### Computed Poisson's ratio, shear modulus and mean nearest-neighbour distance of crystals of space group C2/m

This entry collects the Poisson's ratio, shear modulus and mean nearest-neighbour distance of 16 crystals of space group C2/m. All values come from SevenNet-0 calculations run in SevenNet 0.13.0.

```
crystal,Poisson's ratio,shear modulus (GPa),mean nearest-neighbour distance (Å)
Na3TiCo2O6,0.364,26,2.106
Al4GeO8,0.273,88,1.812
Bi4PIO4,0.264,29,2.465
YInN2,0.292,72,2.374
Hf5NbN6,0.368,87,2.227
CdPb5Se6,0.302,19,2.976
Hf2Te2SeS,0.305,12,2.702
HfRuSn2O6,0.271,57,2.090
Sr2ZrHfO6,0.276,82,2.180
Sn2Te2SeS,0.333,8,2.751
Na2ZnSnO4,0.290,50,2.194
Zr3TiNb2N6,0.353,94,2.196
Na6I5Cl,0.294,7,3.077
Y3ScGa2N6,0.375,47,2.282
GaInSb2,0.350,13,2.900
AlGaFe2F10,0.321,36,1.869
```

On the whole, the shear modulus runs against the mean nearest-neighbour distance. Where the mean nearest-neighbour distance is larger, the shear modulus is usually lower. Not every pair follows it, however. For YInN2 the mean nearest-neighbour distance is 2.374 Å and for Na3TiCo2O6 it is 2.106 Å, so YInN2 has the larger mean nearest-neighbour distance, but its shear modulus of 72 GPa is higher than the 26 GPa found for Na3TiCo2O6. A near match in mean nearest-neighbour distance (2.194 Å for Na2ZnSnO4, 2.196 Å for Zr3TiNb2N6) does not carry over to the shear modulus, which is 50 GPa for Na2ZnSnO4 and 94 GPa for Zr3TiNb2N6.